Set out below are the surface energy, mean nearest-neighbour distance and work function of 16 films that contain copper. Every value was calculated with SIESTA, using PBEsol.

| crystal | crystal structure | film | surface energy (J/m²) | mean nearest-neighbour distance (Å) | work function (eV) |
|---|---|---|---|---|---|
| Ti2CuRu(110) | P4/mmm | 8.6 Å | 2.4 | 2.559 | 4.0 |
| CuAg(001) | P4/nmm | 21.5 Å | 1.3 | 2.570 | 4.3 |
| LiCuPd2(110) | Heusler | 10.6 Å | 1.6 | 2.521 | 4.5 |
| Ca2Cu(010) | Pnma | 4.1 Å | 0.9 | 2.683 | 1.9 |
| CuO(101) | P4_2/mmc | 10.3 Å | 1.0 | 1.882 | 5.7 |
| Zn3Ni2Cu(110) | P4/mmm | 7.6 Å | 2.2 | 2.437 | 4.2 |
| CoCu2(001) | I4/mmm | 22.0 Å | 2.2 | 2.454 | 4.7 |
| ScInCu2(110) | Heusler | 8.9 Å | 1.7 | 2.701 | 3.8 |
| ZnCu(11-20) | R-3m | 6.5 Å | 2.0 | 2.501 | 4.0 |
| ZnCu2(100) | I4/mmm | 6.6 Å | 2.1 | 2.470 | 4.0 |
| Sr2CuO3(001) | Immm | 18.8 Å | 0.8 | 2.132 | 1.8 |
| CuAu3(111) | Cu3Au type | 11.5 Å | 1.4 | 2.772 | 5.1 |
| AlCoCu(110) | half-Heusler | 3.9 Å | 1.6 | 2.375 | 4.1 |
| Cu2Rh(001) | I4/mmm | 5.5 Å | 2.2 | 2.563 | 4.4 |
| CuSe(10-10) | NiAs type | 10.1 Å | 0.7 | 2.538 | 5.6 |
| Cu2AuSn(010) | Cmcm | 9.6 Å | 1.1 | 2.641 | 4.5 |

The extremes of mean nearest-neighbour distance are found in CuAu3(111) (2.772 Å) and CuO(101) (1.882 Å). Knowing the mean nearest-neighbour distance of a crystal in this set would tell one little about its surface energy. With mean nearest-neighbour distances of 2.559 Å and 2.570 Å, Ti2CuRu(110) and CuAg(001) are hardly distinguishable in this respect, yet the surface energy is 2.4 J/m² for the one and 1.3 J/m² for the other.